### Results for crystals that contain magnesium: effective electron mass and effective hole mass

My calculations with PBE in Quantum ESPRESSO gave the effective electron mass and effective hole mass of the 7 crystals that contain magnesium shown in the table. I added the mean atomic mass for comparison. It is taken from the formula and is not an output of the calculations.

```
crystal	structure	electron mass (mₑ)	mean atomic mass (u)	hole mass (mₑ)
SrMgZnN2	P2/c	0.152	41.1	0.4
MgTiIn2N4	P-6m2	0.093	44.7	0.4
MgZn2CdTeS3	Pmm2	0.143	61.4	0.5
MgZn5O6	P-3m1	0.201	37.3	1.1
MgTiAlInN4	P3m1	0.788	33.8	0.6
Mg3ZnSe4	P-43m	0.169	56.8	0.4
Mg2TiGeO6	R3	1.360	26.5	1.6
```

If I only take the 3 crystals that contain nitrogen, the mean effective hole mass is 0.5 mₑ. The other crystals give a mean of 0.9 mₑ. Crystals with a larger effective electron mass mostly have a larger effective hole mass as well, though this is a tendency and not a strict rule. For Mg3ZnSe4 and MgZn2CdTeS3, the relation is reversed. The effective electron mass of Mg3ZnSe4 is larger (0.169 mₑ against 0.143 mₑ), but its effective hole mass is smaller (0.4 mₑ against 0.5 mₑ).